Table of band gaps for crystals that contain silver

Calculations with LDA in VASP 6.6.1 gave the band gaps of 8 crystals that contain silver shown in the table. The calculations use structures previously relaxed with HSE06. Mean atomic masses are obtained from the formulas and are independent of the calculations.

| crystal | structure | mean atomic mass (u) | band gap (eV) |
|---|---|---|---|
| Mg2AlAgS4 | I-42m | 39.0 | 2.19 |
| Ag3AsS4 | Pmn2_1 | 65.8 | 0.37 |
| LaGa2Ag3O6 | C2/m | 58.2 | 1.03 |
| Al3AgAsPTe2 | I2_12_12_1 | 68.7 | 0.62 |
| Ag2SiSe3 | Cmc2_1 | 80.1 | 0.39 |
| Al3AgP2Te2 | P-4m2 | 63.2 | 0.51 |
| Ag2MoO4 | spinel | 53.7 | 1.82 |
| Ag2SnTe2Se | Cmc2_1 | 111.4 | 0.00 |

Band gap: maximum 2.19 eV for Mg2AlAgS4, minimum 0.00 eV for Ag2SnTe2Se. Band gap and mean atomic mass tend to move in opposite directions across the table. One exception: band gap is 0.62 eV for Al3AgAsPTe2 and 0.37 eV for Ag3AsS4, while mean atomic mass is 68.7 u for Al3AgAsPTe2 and 65.8 u for Ag3AsS4, so the mean atomic mass of Al3AgAsPTe2 is higher despite its larger band gap. Crystals that contain tellurium (3 entries) have a mean band gap of 0.38 eV, the others one of 1.16 eV.